## Results for crystals of space group Cm: bulk modulus, Poisson's ratio and minimum optical phonon frequency

We ran PBEsol calculations in the unnamed code for 9 crystals of space group Cm, and the table gives their bulk modulus, Poisson's ratio and minimum optical phonon frequency.

```
crystal       bulk modulus (GPa)  Poisson's ratio  min. optical phonon at Γ (cm⁻¹)
MgZnCdO3                  121.27           0.3823                             86.2
AlGaInP3                   79.01           0.2720                             79.4
Al3Ga5As4P4                77.83           0.2552                             63.2
Al4SbAs2P                  69.30           0.2708                             59.1
NbIn2SbO8                 153.12           0.3918                             52.7
AlIn2SbAs2                 54.60           0.2864                             44.6
CdCu2SiTe3Se               59.00           0.3241                             42.0
Sc3GaP4                    68.80           0.4455                             39.0
Al5Ga3Sb4As4               55.45           0.2705                             38.3
```

In most pairs, the crystal with the higher bulk modulus also has the higher minimum optical phonon frequency. NbIn2SbO8 and AlGaInP3 go against this. The bulk modulus is 153.12 GPa for NbIn2SbO8 and 79.01 GPa for AlGaInP3, while the minimum optical phonon frequency is 52.7 cm⁻¹ for NbIn2SbO8 and 79.4 cm⁻¹ for AlGaInP3, so NbIn2SbO8 has the lower minimum optical phonon frequency despite its higher bulk modulus.

Likewise, Sc3GaP4 has a higher bulk modulus than AlIn2SbAs2 (68.80 GPa and 54.60 GPa), but the minimum optical phonon frequency of Sc3GaP4 is lower, at 39.0 cm⁻¹ for Sc3GaP4 against 44.6 cm⁻¹ for AlIn2SbAs2. The bulk modulus hardly differs between Al4SbAs2P and Sc3GaP4, at 69.30 GPa and 68.80 GPa, while the minimum optical phonon frequency is 59.1 cm⁻¹ for Al4SbAs2P and 39.0 cm⁻¹ for Sc3GaP4.